Density, mean nearest-neighbour distance, effective electron mass and band gap of crystals that contain sodium

Calculated density, mean nearest-neighbour distance, effective electron mass and band gap for 10 crystals that contain sodium follow. Method: PBEsol+D3(BJ), program: GPAW.

```
crystal,structure,density (g/cm³),mean nearest-neighbour distance (Å),electron mass (mₑ),band gap (eV)
NaInCl4,R-3m,3.4,2.62,0.43,1.87
Na3ClO,Pm-3m,2.3,2.39,0.35,2.22
CsKNaAlH6,F-43m,2.8,2.05,0.38,2.31
NaCdF3,cubic perovskite,3.9,2.34,0.47,2.38
Na3LiO2,Pn-3m,2.4,2.29,0.38,2.58
NaBiF6,R-3,4.7,2.04,1.14,3.22
NaSbF6,R-3,3.7,1.94,0.87,5.30
NaAsF6,R-3,3.3,1.83,1.01,5.31
CsRbNa2Be2F8,P3,3.1,1.84,0.58,6.35
NaF,rock salt,2.9,2.28,0.55,6.41
```

A higher density generally goes with a larger effective electron mass, though not in every case. NaCdF3 and NaAsF6 go against this tendency. NaCdF3 has the higher density (3.9 g/cm³ against 3.3 g/cm³), yet its effective electron mass is smaller: 0.47 mₑ against 1.01 mₑ. Averaged over the 6 crystals that contain fluorine, density is 3.6 g/cm³. Over the remaining crystals it is 2.7 g/cm³.